**Table of mean nearest-neighbour distance and surface energy for films with (110) faces**

The following table covers 11 films with (110) faces. The mean nearest-neighbour distance and surface energy given there were calculated in UPET with PET-OMat-S+D3(BJ).

| crystal | crystal structure | film | mean nearest-neighbour distance (Å) | surface energy (J/m²) |
|---|---|---|---|---|
| YN(110) | rock salt | 10.4 Å | 2.28 | 2.51 |
| GaN(110) | zinc blende | 9.5 Å | 1.92 | 2.14 |
| HfSiO4(110) | I4_1/amd | 9.4 Å | 1.72 | 1.57 |
| Sc4InN5(110) | I4/mmm | 6.8 Å | 2.20 | 1.53 |
| Sc2Si2O7(110) | C2/m | 10.1 Å | 1.72 | 1.10 |
| ZnGeP2(110) | I-42d | 7.8 Å | 2.31 | 1.03 |
| TiO2(110) | C2/m | 10.7 Å | 1.83 | 0.87 |
| In2AsP(110) | I-42d | 8.6 Å | 2.57 | 0.71 |
| InCuSe2(110) | I-42d | 4.2 Å | 2.45 | 0.50 |
| NaI(110) | rock salt | 9.0 Å | 3.10 | 0.32 |
| HgSe(110) | zinc blende | 15.5 Å | 2.64 | 0.31 |

Crystals with a larger mean nearest-neighbour distance tend, on the whole, to have a lower surface energy. This does not hold for YN(110) and Sc2Si2O7(110). The mean nearest-neighbour distance of YN(110) is larger, at 2.28 Å against 1.72 Å, but its surface energy is higher, at 2.51 J/m² against 1.10 J/m². For YN(110) and ZnGeP2(110), the mean nearest-neighbour distance hardly differs (2.28 Å against 2.31 Å), while the surface energy differs clearly (2.51 J/m² against 1.03 J/m²). The 3 crystals that contain nitrogen have a mean surface energy of 2.06 J/m², the others one of 0.80 J/m².